## Table: minimum direct gaps of crystals of space group P3m1

This table collects calculated minimum direct gaps for 9 crystals of space group P3m1. The calculations used PBEsol and were carried out in VASP 6.6.1. All structures had previously been relaxed with PBE. The column for mean atomic mass is derived from the formula of each crystal and involves no calculation.

| crystal | minimum direct gap (eV) | mean atomic mass (u) |
|---|---|---|
| YScO3 | 3.8 | 36.4 |
| ScAl3B2N6 | 3.0 | 19.3 |
| Si4SnC5 | 2.3 | 29.1 |
| AlGa5N6 | 1.9 | 38.3 |
| Al2AsP | 1.8 | 40.0 |
| MgCdSe2 | 1.2 | 73.7 |
| MgZn5Pb2Te8 | 1.1 | 111.7 |
| InAlN2 | 0.8 | 42.5 |
| AlGa2As3 | 0.4 | 65.2 |

The minimum direct gap ranges from 0.4 eV for AlGa2As3 to 3.8 eV for YScO3. As a rule, the mean atomic mass falls as the minimum direct gap rises, although individual crystals deviate. One exception is MgCdSe2 compared with InAlN2. Its minimum direct gap of 1.2 eV exceeds the 0.8 eV of InAlN2, while its mean atomic mass of 73.7 u is higher than the 42.5 u of InAlN2.